# Computed outward shift of the neighbours, gap between filled and empty levels and defect formation energy for a set of point defects in crystals that contain selenium

The table below lists the outward shift of the neighbours, gap between filled and empty levels and defect formation energy of 8 point defects in crystals that contain selenium, all calculated with rev-vdW-DF2 in VASP 6.6.1.

<table>
<tr><th>crystal</th><th>crystal structure</th><th>defect</th><th>mean outward shift of neighbours (Å)</th><th>gap between filled and empty levels (eV)</th><th>defect formation energy (eV)</th></tr>
<tr><td>Al2SeS</td><td>P-6m2</td><td>Se-on-S antisite, cell of 32 atoms</td><td>0.04</td><td>1.167</td><td>0.524</td></tr>
<tr><td>WMoTe2Se2</td><td>P3m1</td><td>Te-on-Se antisite (next to 3 W), cell of 24 atoms</td><td>0.05</td><td>0.667</td><td>0.727</td></tr>
<tr><td>PdPtSe2S2</td><td>P2_1/c</td><td>Se-on-Pd antisite, cell of 24 atoms</td><td>0.19</td><td>0.198</td><td>1.591</td></tr>
<tr><td>WMoSe2S2</td><td>P3m1</td><td>W-on-Se antisite (next to 3 Mo), cell of 24 atoms</td><td>−0.05</td><td>0.020</td><td>5.740</td></tr>
<tr><td>WMoTe3Se</td><td>P3m1</td><td>Mo vacancy, cell of 23 atoms</td><td>−0.03</td><td>0.000</td><td>3.661</td></tr>
<tr><td>WMo3Se4S4</td><td>Pm</td><td>Mo-on-Se antisite (site 2 of 4), cell of 24 atoms</td><td>−0.10</td><td>0.000</td><td>4.822</td></tr>
<tr><td>PtSn2Se5S</td><td>P3m1</td><td>Se-on-Sn antisite (site 1 of 2), cell of 36 atoms</td><td>−0.02</td><td>0.000</td><td>1.361</td></tr>
<tr><td>W2Mo2Te5Se3</td><td>P3m1</td><td>W vacancy (next to 6 Te), cell of 35 atoms</td><td>−0.09</td><td>0.000</td><td>2.621</td></tr>
</table>

As a rule, crystals with a larger outward shift of the neighbours also tend to have a larger gap between filled and empty levels, though the tendency is not strict. The tendency breaks down for the Se-on-Pd antisite in PdPtSe2S2 and the Se-on-S antisite in Al2SeS: the Se-on-Pd antisite in PdPtSe2S2 has the larger outward shift of the neighbours of the two (0.19 Å against 0.04 Å), yet its gap between filled and empty levels (0.198 eV) is smaller than that of the Se-on-S antisite in Al2SeS (1.167 eV). The same kind of deviation appears for the Se-on-Sn antisite in PtSn2Se5S relative to the W-on-Se antisite in WMoSe2S2. Here the Se-on-Sn antisite in PtSn2Se5S has the larger outward shift of the neighbours, −0.02 Å against −0.05 Å, and yet a gap between filled and empty levels of 0.000 eV, which is smaller than the value of 0.020 eV for the W-on-Se antisite in WMoSe2S2. Defect energies are for neutral defects, with atoms exchanged with the pure elements.